The table lists maximum shift of a host atom, density of states near the Fermi level and defect formation energy for 12 point defects in crystals that contain phosphorus, all calculated with PBEsol in Quantum ESPRESSO.

```
crystal    crystal structure                                                                                                   defect  max. shift of a host atom (Å)  DOS within 0.4 eV of the Fermi level (states/eV per atom)  defect formation energy (eV)
YPbPS                 P4/mmm                                                                         S interstitial, cell of 33 atoms                           0.43                                                       0.08                          0.97
AlB4P2N3                  Cm                                                                N vacancy (site 2 of 3), cell of 29 atoms                           1.31                                                       0.13                          4.13
ScP                rock salt                                                                         O interstitial, cell of 33 atoms                           0.41                                                       0.15                         −1.52
Ga2SbP                  P3m1                                                                              P vacancy, cell of 35 atoms                           2.20                                                       0.16                          1.63
Al2InPN2                P3m1                                                      N vacancy (next to 3 Al and 1 In), cell of 23 atoms                           0.36                                                       0.18                          3.03
CoP3                    Im-3                                                                             Co vacancy, cell of 31 atoms                           0.07                                                       0.21                          5.12
SrCuP               P6_3/mmc                                                                              P vacancy, cell of 23 atoms                           0.25                                                       0.26                          3.68
BaIr2P2               I4/mmm                                                                       Ir-on-P antisite, cell of 25 atoms                           0.41                                                       0.34                          1.62
CaPd2P2               I4/mmm                                                                             Ca vacancy, cell of 24 atoms                           0.01                                                       0.42                          3.42
MoP                  WC type                                   Mo vacancy, +2.4% biaxial strain in the (0001) plane, cell of 35 atoms                           0.04                                                       0.44                          1.01
GaP                rock salt                                                                             Ga vacancy, cell of 31 atoms                           0.12                                                       0.46                          1.74
Li2Fe2AsP               Cmm2  Fe-on-Li antisite (next to 1 As, 4 Fe and 4 P), +1% biaxial strain in the (110) plane, cell of 24 atoms                           0.07                                                       0.61                          1.43
```

Of all entries, the P vacancy in Ga2SbP comes out with the largest maximum shift of a host atom (2.20 Å) and the Ca vacancy in CaPd2P2 with the smallest maximum shift of a host atom (0.01 Å). Sorting by maximum shift of a host atom roughly reverses the order by density of states near the Fermi level, with a larger maximum shift of a host atom usually meaning a lower density of states near the Fermi level. An exception is the Fe-on-Li antisite in Li2Fe2AsP against the Ca vacancy in CaPd2P2. Its maximum shift of a host atom is larger (0.07 Å against 0.01 Å), yet its density of states near the Fermi level is higher (0.61 states/eV per atom against 0.42 states/eV per atom). Neutral defects throughout, and the energies assume atoms are exchanged with the pure elements.